The table collects calculated surface energy, work function and density of states near the Fermi level for 6 films with (100) faces that contain nickel. The method was PBEsol, and the program Quantum ESPRESSO.

| crystal | crystal structure | film | surface energy (J/m²) | work function (eV) | DOS within 0.2 eV of the Fermi level (states/eV per atom) |
|---|---|---|---|---|---|
| NiPtGe2(100) | Pmn2_1 | 5.4 Å | 1.51 | 4.661 | 0.5 |
| HfNi2Si2(100) | I4/mmm | 3.7 Å | 2.30 | 4.489 | 0.6 |
| NiCu2Sn(100) | Pmn2_1 | 6.4 Å | 1.28 | 4.717 | 0.5 |
| Al3NiRu2(100) | Cmmm | 4.1 Å | 2.55 | 4.804 | 1.0 |
| Y2AlNi2(100) | Immm | 8.3 Å | 1.54 | 3.629 | 0.9 |
| VNi2(100) | Immm | 6.2 Å | 2.99 | 4.496 | 1.2 |

By and large, surface energy and density of states near the Fermi level rise together in this table, with a higher surface energy usually meaning a higher density of states near the Fermi level. Compare HfNi2Si2(100) with Y2AlNi2(100). The surface energy of HfNi2Si2(100) is 2.30 J/m², that of Y2AlNi2(100) 1.54 J/m², and yet the density of states near the Fermi level of HfNi2Si2(100) (0.6 states/eV per atom) is lower than that of Y2AlNi2(100) (0.9 states/eV per atom). With a surface energy of 1.51 J/m², NiPtGe2(100) is very close to Y2AlNi2(100), at 1.54 J/m². The density of states near the Fermi level is another matter: 0.5 states/eV per atom for NiPtGe2(100), 0.9 states/eV per atom for Y2AlNi2(100).